The Fermi velocity and density of states near the Fermi level of crystals of space group P4/mmm compared

For this exercise we take 8 crystals of space group P4/mmm and tabulate their Fermi velocity and density of states near the Fermi level, values that were calculated with r2SCAN using VASP 6.6.1. We start from structures that had already been relaxed with PBEsol. The mean atomic mass is fixed by the formula, so it is not among the calculated results.

```
crystal,mean Fermi velocity (×10⁵ m/s),DOS within 0.2 eV of the Fermi level (states/eV per atom),mean atomic mass (u)
HgPbS2,7.491,0.20,118.0
LiYAg2,5.738,0.64,77.9
Ta2Cu,4.950,0.55,141.8
NbCo2Ir,3.587,0.65,100.7
TiZn2Ni,3.570,0.80,59.3
Nb2FeRu,3.558,0.68,85.7
NiAg2Rh,3.417,1.01,94.3
ScZrCu2,2.985,0.99,65.8
```

Of all the crystals in the table, NiAg2Rh has the highest density of states near the Fermi level, 1.01 states/eV per atom, and HgPbS2 the lowest, 0.20 states/eV per atom. If we order the crystals by Fermi velocity, the density of states near the Fermi level mostly decreases along the list, so a higher Fermi velocity tends to come with a lower density of states near the Fermi level. LiYAg2 and Ta2Cu go against this tendency. LiYAg2 has the higher Fermi velocity (5.738 ×10⁵ m/s against 4.950 ×10⁵ m/s), yet its density of states near the Fermi level is higher: 0.64 states/eV per atom against 0.55 states/eV per atom.